Computed band gaps for crystals of space group R3m

Listed below are the band gaps of 8 crystals of space group R3m, as calculated with RPBE in SIESTA. The geometries used here had been obtained beforehand by relaxation with r2SCAN. No calculation is required for the mean atomic mass, which is determined by the formula.

| crystal | band gap (eV) | mean atomic mass (u) |
|---|---|---|
| In3Au2Pd | 0.00 | 140.8 |
| AuSbTeSe | 0.00 | 131.3 |
| AgSbTeSe | 0.00 | 109.1 |
| CuSbTeSe | 0.21 | 98.0 |
| HfNbCN | 0.00 | 74.4 |
| ZrHf2SnO8 | 2.92 | 57.9 |
| ZrHf2GeO8 | 2.39 | 54.1 |
| NaNbO3 | 2.36 | 32.8 |

The 3 crystals that contain oxygen have a mean band gap of 2.56 eV, compared with 0.04 eV for the remaining crystals. An inverse relation between mean atomic mass and band gap is seen: the crystals with a higher mean atomic mass mostly show a smaller band gap. The tendency does not hold for ZrHf2SnO8 and NaNbO3. With a mean atomic mass of 57.9 u, ZrHf2SnO8 exceeds NaNbO3 (32.8 u), but its band gap, 2.92 eV, is larger than that of NaNbO3, 2.36 eV.

Compared with measurements, band gaps from RPBE are usually too small. The synthesizability of these crystals is not addressed by calculations of this kind, and some are known only on paper.